The table below lists the effective hole mass, effective electron mass, band gap and mean nearest-neighbour distance of 9 crystals that contain zinc, all calculated with PBE in VASP.

\begin{tabular}{lrrrrr}
\hline
crystal & structure & hole mass (mₑ) & electron mass (mₑ) & band gap (eV) & mean nearest-neighbour distance (Å) \\
\hline
Ba3Zn3AsPTeO14 & P3 & 3.735 & 0.5 & 2.594 & 1.90 \\
MgHfZn3O6 & R3m & 2.415 & 0.3 & 1.736 & 2.02 \\
Zn2GeO3 & P6\_3mc & 2.957 & 0.3 & 0.832 & 2.03 \\
CaZn5O6 & P-4m2 & 1.706 & 0.2 & 0.970 & 2.03 \\
MgZn6CdS8 & P-42m & 0.405 & 0.2 & 1.952 & 2.38 \\
Mg2ZnCdS4 & Cm & 0.569 & 0.2 & 2.235 & 2.42 \\
Zn7Te2Se2S3 & Imm2 & 0.379 & 0.1 & 0.871 & 2.43 \\
Zn4Te2SeS & R3m & 0.198 & 0.1 & 0.377 & 2.50 \\
ZnGa2Te4 & I-4 & 0.208 & 0.1 & 1.012 & 2.68 \\
\hline
\end{tabular}

As a general tendency, where the mean nearest-neighbour distance is larger, the effective electron mass is smaller. No crystal in the table exceeds the mean nearest-neighbour distance of ZnGa2Te4, which is 2.68 Å, and none falls below that of Ba3Zn3AsPTeO14, which is 1.90 Å.

Calculations of this sort leave open whether all of these crystals can be made. Some of them exist only on paper.